## The minimum direct gap, effective electron mass and effective hole mass of crystals that contain zinc

For this comparison I took 10 crystals that contain zinc and calculated their minimum direct gap, effective electron mass and effective hole mass with r2SCAN, using the unnamed code. The geometries were relaxed beforehand, using PBEsol. The mean atomic mass is not a result of the calculations. I read it off the formula.

| crystal | structure | minimum direct gap (eV) | electron mass (mₑ) | mean atomic mass (u) | hole mass (mₑ) |
|---|---|---|---|---|---|
| ScZnInO4 | R3m | 2.4 | 0.3 | 41.3 | 1.905 |
| Zn2GeO3 | Imm2 | 1.1 | 0.6 | 41.9 | 1.324 |
| ZnCdSe2 | P3m1 | 1.3 | 0.1 | 83.9 | 0.368 |
| Mg3Zn2O5 | R-3m | 3.1 | 0.4 | 28.4 | 1.230 |
| Zn4Cd3SnO8 | Cm | 1.5 | 0.8 | 52.8 | 1.039 |
| MgZn4O5 | I-4 | 1.7 | 0.2 | 36.6 | 0.710 |
| ZnSn5O6 | Cm | 1.1 | 0.6 | 62.9 | 0.958 |
| ZnCd3HgTe5 | Cm | 0.9 | 0.1 | 124.1 | 0.177 |
| ZnCd2HgSe4 | Cm | 0.3 | 0.1 | 100.8 | 0.457 |
| Zn2TeSe | P2 | 1.1 | 0.1 | 84.3 | 0.228 |

The largest minimum direct gap in the table belongs to Mg3Zn2O5, at 3.1 eV, and the smallest to ZnCd2HgSe4, at 0.3 eV. Crystals with a larger minimum direct gap mostly turn out to have a lower mean atomic mass. ZnCdSe2 and Zn2GeO3 break the pattern. With 1.3 eV, ZnCdSe2 has the larger minimum direct gap (against 1.1 eV for Zn2GeO3), while its mean atomic mass of 83.9 u is higher than the 41.9 u of Zn2GeO3.

These calculations do not show which of the crystals can be made in practice. Some of them exist only on paper.